### Point defects in crystals that contain lithium: density of states near the Fermi level and defect formation energy

Here we consider 9 point defects in crystals that contain lithium and report their density of states near the Fermi level and defect formation energy, which were calculated at the PBE level with GPAW.

| crystal | crystal structure | defect | DOS within 0.4 eV of the Fermi level (states/eV per atom) | defect formation energy (eV) |
|---|---|---|---|---|
| Li2LuIn | Heusler | In-on-Li antisite, cell of 32 atoms | 0.3 | 0.2 |
| Li2PtSb | F-43m | Li-on-Pt antisite, cell of 32 atoms | 0.3 | 0.6 |
| LiScSn | half-Heusler | Sn-on-Sc antisite, cell of 24 atoms | 0.3 | 1.3 |
| LiGa3 | R-3m | H interstitial, −1.6% biaxial strain in the (111) plane, cell of 37 atoms | 0.3 | 0.8 |
| Li4Ga2PdPt | R3m | Ga vacancy (8-fold site), cell of 31 atoms | 0.4 | 1.7 |
| LiGa4Ru | P4/mmm | Ga vacancy, cell of 23 atoms | 0.4 | 1.2 |
| LiMg | Amm2 | Li vacancy, −1.5% biaxial strain in the (10-10) plane, cell of 31 atoms | 0.5 | 0.8 |
| Li3Mg2 | C2/m | Mg vacancy, cell of 34 atoms | 0.5 | 0.6 |
| Li | bcc | Li interstitial, cell of 55 atoms | 0.5 | 0.6 |

Of all entries, the Ga vacancy in Li4Ga2PdPt shows the highest defect formation energy and the In-on-Li antisite in Li2LuIn the lowest. The density of states near the Fermi level does not follow the defect formation energy in any recognizable way across these crystals. If we separate the 3 crystals that contain gallium from the rest, their mean defect formation energy is 1.2 eV, against 0.7 eV for the others.